Computed densities of states near the Fermi level for crystals that contain niobium

I calculated the densities of states near the Fermi level of 15 crystals that contain niobium with LDA in ABINIT and list the results in the table below. The geometries come from an earlier relaxation with PBEsol, not from the method used for the properties. Unlike the other columns, the mean atomic mass requires no calculation and is derived from the formula alone.

```
crystal	structure	DOS within 0.2 eV of the Fermi level (states/eV per atom)	mean atomic mass (u)
TaNbRuW	F-43m	0.520	140
TaNb2W	Heusler	1.020	138
TaNbMo2	Cmm2	0.651	116
NbW3C2N2	Pmm2	0.209	87
Hf2NbCN2	I4mm	0.292	82
Hf2NbC2N	I4mm	0.288	81
Nb3Al2Mo3	R32	0.941	78
NbWCN	P3m1	0.249	76
NbMoN2	P3m1	0.595	54
NbMo3C2N2	Pmm2	0.218	54
NbMoCN	P3m1	0.295	54
Zr2NbCN2	I4mm	0.304	53
NbVN2	P-3m1	0.445	43
TiNbCN	P3m1	0.455	42
Ti2NbCN2	I4mm	0.314	38
```

TaNb2W shows the highest density of states near the Fermi level in the table, 1.020 states/eV per atom, while NbW3C2N2 shows the lowest, 0.209 states/eV per atom. In these data, knowing the mean atomic mass of a crystal says little about its density of states near the Fermi level. The series Ti2NbCN2 0.314 states/eV per atom, Zr2NbCN2 0.304 states/eV per atom, Hf2NbCN2 0.292 states/eV per atom shows a steady decline in density of states near the Fermi level from one member to the next. I find a similar mean atomic mass for TaNbRuW and TaNb2W, 140 u against 138 u, while the density of states near the Fermi level separates them clearly, 0.520 states/eV per atom against 1.020 states/eV per atom. Averaged over the 11 crystals that contain nitrogen, the density of states near the Fermi level is 0.333 states/eV per atom. The remaining crystals average 0.783 states/eV per atom.